# Minimum direct gaps of crystals that contain sulfur

For 8 crystals that contain sulfur, I calculated minimum direct gaps with TPSS in Quantum ESPRESSO, and the table collects them. For the structures themselves, a prior relaxation with r2SCAN was used. The column for mean atomic mass doesn't depend on the calculations at all, only on the formula.

| crystal | minimum direct gap (eV) | mean atomic mass (u) |
|---|---|---|
| ZnS (NiAs type) | 1.953 | 49 |
| LiIrS2 (P-3m1) | 1.412 | 66 |
| ZnS (zinc blende) | 2.346 | 49 |
| BaMoS4 (I4_1/a) | 1.285 | 60 |
| NaS (P6_3/mmc) | 1.481 | 28 |
| K2LiVS4 (Fddd) | 1.719 | 33 |
| Zr3HfS8 (P1) | 1.144 | 59 |
| ZnHgS2 (P6_3mc) | 0.560 | 83 |

In general, a higher mean atomic mass goes with a smaller minimum direct gap in this table. ZnS (zinc blende) goes against this: its mean atomic mass is higher than that of NaS (49 u against 28 u), yet its minimum direct gap is larger, 2.346 eV against 1.481 eV. For ZnHgS2 the minimum direct gap is 0.560 eV, the smallest in the set, whereas ZnS (zinc blende) reaches 2.346 eV, the largest.